### Table of mean nearest-neighbour distance, formation energy and density for crystals that contain tantalum

Calculations with r2SCAN in VASP 6.6.1 give the mean nearest-neighbour distance, formation energy and density of the 15 crystals that contain tantalum listed below. The mean atomic mass is not a calculated result. It follows directly from the formula.

| crystal | mean atomic mass (u) | mean nearest-neighbour distance (Å) | formation energy (eV/atom) | density (g/cm³) |
|---|---|---|---|---|
| TaNbW2O8 (Pm) | 64.1 | 1.98 | -2.3945 | 9.3 |
| TaNbO4 (Pmmm) | 56.3 | 2.01 | -2.8231 | 7.9 |
| HfTaO4 (P-42_1m) | 70.6 | 2.04 | -3.2869 | 9.7 |
| ZrTa2Nb2MoN6 (P-6) | 68.2 | 2.08 | -1.3164 | 9.8 |
| BaTaNO2 (P4mm) | 72.9 | 2.13 | -2.6469 | 8.5 |
| TaNbVN3 (Pm) | 61.1 | 2.16 | -1.3221 | 10.0 |
| TiTa3C2 (C2/m) | 102.5 | 2.18 | -0.7377 | 12.5 |
| HfTaNbC3 (P3m1) | 81.4 | 2.25 | -0.8978 | 11.7 |
| Ta3Nb3B4C2 (P-3m1) | 74.1 | 2.27 | -0.6858 | 10.4 |
| Na2TaNbSe6 (R3) | 79.4 | 2.51 | -0.8907 | 5.3 |
| Ti2TaAl2W3 (C2) | 110.3 | 2.57 | -0.1465 | 11.5 |
| Ta3Cu2 (P-3m1) | 134.0 | 2.60 | 0.4709 | 13.4 |
| TaNbAs2 (Pc) | 105.9 | 2.62 | -0.7167 | 10.1 |
| TaNb3Sb2As2 (Cm) | 106.6 | 2.66 | -0.4505 | 9.2 |
| TaWMo (Cmmm) | 153.6 | 2.75 | -0.1082 | 15.5 |

Of all entries, TaWMo shows the largest mean nearest-neighbour distance and TaNbW2O8 the smallest mean nearest-neighbour distance. There is a tendency for the mean nearest-neighbour distance to be larger in crystals whose mean atomic mass is higher. Compare HfTaO4 with TaNbVN3: a higher mean atomic mass for HfTaO4 (70.6 u against 61.1 u) comes with a smaller mean nearest-neighbour distance (2.04 Å against 2.16 Å).